This table collects calculated minimum direct gap, effective electron mass and effective hole mass for 9 crystals of space group C2, obtained with LAK in VASP. The calculations used crystal structures that had been relaxed beforehand with PBEsol. The mean atomic mass in the table is not a calculated result but follows directly from the formula.

| crystal | mean atomic mass (u) | minimum direct gap (eV) | electron mass (mₑ) | hole mass (mₑ) |
|---|---|---|---|---|
| Al6SbAs2P3 | 43.87 | 1.85 | 0.30 | 0.3 |
| LuYSi2O7 | 39.28 | 5.49 | 0.51 | 2.6 |
| Sn2Se3S | 84.40 | 1.95 | 0.26 | 0.5 |
| Zr2Se3S | 75.24 | 2.10 | 0.97 | 2.5 |
| Hf2Se3S | 104.33 | 2.41 | 1.10 | 2.1 |
| Si3GeO8 | 23.74 | 5.40 | 0.54 | 2.4 |
| Si2CO6 | 18.24 | 7.24 | 0.50 | 2.8 |
| K2SnPbO3 | 64.59 | 1.53 | 0.49 | 0.3 |
| Li6HS2Br | 18.67 | 4.51 | 0.53 | 1.5 |

Crystals with a larger effective hole mass mostly have a larger minimum direct gap as well. The tendency does not hold for Zr2Se3S and Li6HS2Br. Although the effective hole mass of Zr2Se3S is larger (2.5 mₑ against 1.5 mₑ), its minimum direct gap is smaller (2.10 eV against 4.51 eV). Si2CO6 has the largest minimum direct gap in the table, 7.24 eV, and K2SnPbO3 has the smallest, 1.53 eV. For the 3 crystals that contain silicon, the mean minimum direct gap comes to 6.04 eV. The remaining crystals have a mean of 2.39 eV.